# The net spin moment per atom, ionisation energy, mean nearest-neighbour distance and electron affinity of films that contain oxygen

We have now completed r2SCAN+rVV10 calculations in the unnamed code for 6 films that contain oxygen, and the table below gives the resulting net spin moment per atom, ionisation energy, mean nearest-neighbour distance and electron affinity for each of them.

```
crystal        crystal structure    film  net moment per atom (μB)  ionisation energy (eV)  mean nearest-neighbour distance (Å)  electron affinity (eV)
Sr2FeO3(010)                Immm   7.6 Å                      0.67                     2.2                                 2.12                    1.74
MgVO3(010)                  Cmcm  20.3 Å                      0.20                     5.2                                 1.82                    3.74
Mn2As2O7(110)               C2/m  10.4 Å                      0.91                     5.7                                 1.76                    4.19
Co2As2O7(110)               C2/m   5.0 Å                      0.55                     6.4                                 1.74                    4.96
NiAsO4(110)               I4_1md  13.2 Å                      0.17                     7.5                                 1.80                    7.39
NbNiO4(001)                 P2/c   9.9 Å                      0.17                     7.6                                 1.86                    7.00
```

On the whole, crystals with a larger net spin moment per atom tend to have a smaller electron affinity, although the trend is not without exceptions. The comparison between Mn2As2O7(110) and Sr2FeO3(010) runs the other way. Although the net spin moment per atom of Mn2As2O7(110) is larger, at 0.91 μB against 0.67 μB, its electron affinity is larger, at 4.19 eV against 1.74 eV.